A table of outward shift of the neighbours and maximum gap near the Fermi level for point defects in crystals that contain arsenic

This table gathers calculated values of outward shift of the neighbours and maximum gap near the Fermi level for 10 point defects in crystals that contain arsenic. The calculations used r2SCAN and were run in VASP 6.6.1.

```
crystal,crystal structure,defect,mean outward shift of neighbours (Å),max. gap near the Fermi level (eV)
SrAgAs,P6_3/mmc,"As-on-Ag antisite, cell of 24 atoms",0.1,0.256
GaB5As6,Pmm2,"Ga-on-As antisite (site 3 of 4), cell of 24 atoms",0.1,0.359
AlGa2InAs4,Pm,"Al vacancy, cell of 31 atoms",-0.2,0.483
Al4As3P,Pmm2,"As-on-Al antisite (next to 2 As and 2 P), cell of 32 atoms",0.1,0.510
Al3BAs2P2,P3m1,"As vacancy (next to 1 Al and 3 B), cell of 31 atoms",0.8,0.524
AlGaInAs3,P3m1,"Al vacancy, cell of 23 atoms",-0.1,0.537
AlGa4As5,Cm,"As-on-Ga antisite (site 4 of 4), cell of 30 atoms",0.1,0.622
Al3GaAs2P2,Pm,"Ga vacancy, cell of 31 atoms",0.0,1.137
Al4SbAs2P,I-4,"Sb-on-P antisite, cell of 32 atoms",0.2,1.333
Ga3InAsP3,Cm,"Ga vacancy (site 3 of 3), cell of 31 atoms",-0.1,1.490
```

We find no clear connection between the maximum gap near the Fermi level and the outward shift of the neighbours in this set. The 3 crystals that contain indium have a mean outward shift of the neighbours of -0.1 Å, compared with 0.2 Å for the rest. The As vacancy in Al3BAs2P2 shows the largest outward shift of the neighbours in the table, at 0.8 Å, while the Al vacancy in AlGa2InAs4 shows the smallest, at -0.2 Å.